### The density of states near the Fermi level, maximum shift of a host atom and defect formation energy of silicon vacancies in crystals that contain carbon

Each row of the table is one of 10 silicon vacancies in crystals that contain carbon. The density of states near the Fermi level, maximum shift of a host atom and defect formation energy are given for each. The calculations used PBE and were run in the unnamed plane-wave code.

```
crystal     crystal structure                                       defect  DOS within 0.4 eV of the Fermi level (states/eV per atom)  max. shift of a host atom (Å)  defect formation energy (eV)
SnGeSiC                   R3m                 Si vacancy, cell of 27 atoms                                                      0.192                            0.4                          2.38
TaSi5C6                  P3m1   Si vacancy (site 2 of 5), cell of 47 atoms                                                      0.206                            0.2                          5.38
Si5GeC4                  Imm2   Si vacancy (next to 2 C), cell of 29 atoms                                                      0.146                            0.4                          0.83
Si3GeSn2C4               P3m1   Si vacancy (next to 4 C), cell of 39 atoms                                                      0.141                            0.3                          4.05
Si6GeSnC6                 R3m   Si vacancy (site 3 of 6), cell of 41 atoms                                                      0.200                            0.4                          5.96
Si2GeSnC2                P3m1  Si vacancy (next to 4 Ge), cell of 35 atoms                                                      0.115                            0.4                         -1.04
VSi3C4                   P3m1   Si vacancy (site 2 of 3), cell of 31 atoms                                                      0.305                            0.2                          5.77
Si13C3                     Pm  Si vacancy (site 4 of 13), cell of 31 atoms                                                      0.170                            0.5                          1.19
MoSi3C4                    Cm   Si vacancy (site 3 of 6), cell of 31 atoms                                                      0.338                            0.3                          5.05
Si3Ge2C                    Cm   Si vacancy (site 3 of 6), cell of 35 atoms                                                      0.171                            0.5                          1.26
```

The density of states near the Fermi level and the defect formation energy tend to rise together in this table. A crystal with a higher density of states near the Fermi level will most often have a higher defect formation energy. A few may break the pattern. Not every pair follows the trend. For the Si vacancy in MoSi3C4 the density of states near the Fermi level is 0.338 states/eV per atom and the defect formation energy is 5.05 eV. For the Si vacancy in Si6GeSnC6 they are 0.200 states/eV per atom and 5.96 eV. So the Si vacancy in MoSi3C4 has the higher density of states near the Fermi level, but its defect formation energy is lower. In this set, the Si vacancy in Si6GeSnC6 has the highest defect formation energy: 5.96 eV. The Si vacancy in Si2GeSnC2 lies at the other end, with -1.04 eV. The defect energies refer to exchange of atoms with the pure elements. The defects themselves are neutral.